We report calculated band gap and formation energy for 17 crystals of three elements. Calculations used r2SCAN in VASP.

```
crystal           structure  band gap (eV)  formation energy (eV/atom)
Sb2TeS2              I4/mmm            0.0                      -0.013
TaW12Mo                 P-1            0.0                      -0.036
ScZrHg6               P-6m2            0.0                      -0.185
Ga3In2Sb5               R3m            0.0                      -0.214
AlGa4Sb5                R3m            0.5                      -0.231
Al3NiAg                P3m1            0.0                      -0.316
HfInAu         half-Heusler            0.5                      -0.520
Al5InP6                  Cm            1.7                      -0.672
BaGa2Te4               Cccm            0.9                      -0.950
Th2CoN3                Immm            0.0                      -1.487
KPbCl3     cubic perovskite            2.5                      -1.625
ScAl2N3                Immm            1.8                      -1.626
Mg2SO                P4/mmm            4.0                      -1.958
SrCdO2               P4/mmm            0.5                      -2.091
CsBaI3                 Pnma            4.2                      -2.119
GdInO3                 P3m1            2.1                      -2.688
AlGaO3                   Cm            4.0                      -2.718
```

In most cases the band gap is smaller where the formation energy is higher. AlGa4Sb5 deviates from this trend: its formation energy (-0.231 eV/atom) exceeds that of Th2CoN3 (-1.487 eV/atom), yet its band gap (0.5 eV) is larger than that of Th2CoN3 (0.0 eV).